Volume per atom and density of crystals with the hcp structure

This table covers 10 crystals with the hcp structure. Listed are volume per atom and density, calculated at the r2SCAN+rVV10 level with VASP 6.6.1.

| crystal | volume per atom (Å³) | density (g/cm³) |
|---|---|---|
| Zr | 23.31 | 6.50 |
| Mg | 22.30 | 1.81 |
| Mo | 15.94 | 10.00 |
| Al | 15.90 | 2.82 |
| Re | 14.65 | 21.11 |
| Zn | 14.13 | 7.68 |
| Os | 14.00 | 22.56 |
| Si | 13.64 | 3.42 |
| V | 13.58 | 6.23 |
| Ni | 10.46 | 9.32 |

The highest density in the table belongs to Os at 22.56 g/cm³, the lowest to Mg at 1.81 g/cm³. No clear link between volume per atom and density appears in these data. The density follows from two quantities: the mean atomic mass in u and the volume per atom in Å³. Their ratio, times 1.6605, is the density in g/cm³.